The table lists mean nearest-neighbour distance and bulk modulus for 10 crystals that contain tantalum, calculated with PET-OMat-S in UPET.

| crystal | structure | mean nearest-neighbour distance (Å) | bulk modulus (GPa) |
|---|---|---|---|
| LaZrTaO6 | P312 | 2.07 | 132.3 |
| TiTaAl3Ni3 | R3m | 2.51 | 144.8 |
| ZrTa5NiGe2 | Amm2 | 2.64 | 180.6 |
| TaCo2Ni | Pmm2 | 2.47 | 187.8 |
| Ti4Ta2CrAlC4 | P-6m2 | 2.25 | 199.8 |
| Ta6Si2B | P-62m | 2.56 | 210.2 |
| TaW3 | Ama2 | 2.64 | 257.3 |
| TaNb5C6 | Amm2 | 2.28 | 266.6 |
| Ta6CN2 | P-31m | 2.17 | 279.3 |
| TaNbV2C4 | C2/m | 2.15 | 281.2 |

For these crystals, the mean nearest-neighbour distance and the bulk modulus show no evident connection.